## Table: volume per atom and density of crystals that contain silicon

This table gives calculated values of the volume per atom and density for 13 crystals that contain silicon. All calculations were carried out with LAK in VASP.

\begin{tabular}{lrrr}
\hline
crystal & structure & volume per atom (Å³) & density (g/cm³) \\
\hline
Si3GeSn2 & Cm & 25.846 & 4.2 \\
Si5GePb2 & Cmm2 & 25.776 & 5.1 \\
Si3Ge5SnPb & Cm & 25.664 & 5.0 \\
Si3Sn & Fmm2 & 25.287 & 3.3 \\
Si5Ge3 & Amm2 & 21.677 & 3.4 \\
Si5Ge3 & P3m1 & 21.674 & 3.4 \\
TiPtSi & half-Heusler & 17.148 & 8.7 \\
Nb3WSi2 & C2 & 16.372 & 8.8 \\
Ti5Si3 & P6\_3/mcm & 15.689 & 4.3 \\
TaSi2 & I4/mmm & 14.722 & 8.9 \\
ZrCo6SiGe5 & P6mm & 13.179 & 8.1 \\
Hf2SiGeO8 & Imm2 & 10.663 & 7.6 \\
Si2C3 & I-4m2 & 9.492 & 3.2 \\
\hline
\end{tabular}

No clear trend links the density to the volume per atom in these results. To obtain the density in g/cm³, divide the mean atomic mass in u by the volume per atom in Å³, then multiply by 1.6605.